### Crystals of space group P-3m1 that contain sulfur: calculated volume per atom and density

We calculated the volume per atom and density of 12 crystals of space group P-3m1 that contain sulfur with PBEsol as implemented in GPAW 26.7.0, and the table that follows reports the values obtained. Whether every one of these crystals can be made is not something these calculations reveal, and some of them exist only on paper.

```
crystal     volume per atom (Å³)  density (g/cm³)
Ta3Nb3C2S4                 13.97              9.6
CrAgS2                     16.46              5.6
P3Se2S                     17.42              4.5
CdAg2S2                    19.12              6.8
Cd2SnS3                    20.90              5.8
BaLi2S2                    22.28              3.2
Ba2HfVS6                   22.53              5.1
CdPb2SeS2                  24.30              7.6
Ba3P2S8                    24.77              3.8
SnPb2S3                    24.85              7.0
Ba2NbSbS6                  25.85              4.4
Bi3Se2S                    25.98              8.7
```

The calculated volume per atom reaches its largest value for Bi3Se2S, namely 25.98 Å³, and its smallest for Ta3Nb3C2S4, namely 13.97 Å³. The values of volume per atom give no useful indication of the density within this set of crystals. The density of each crystal equals its mean atomic mass divided by its volume per atom, and with u and Å³ as units, the factor 1.6605 turns this into g/cm³.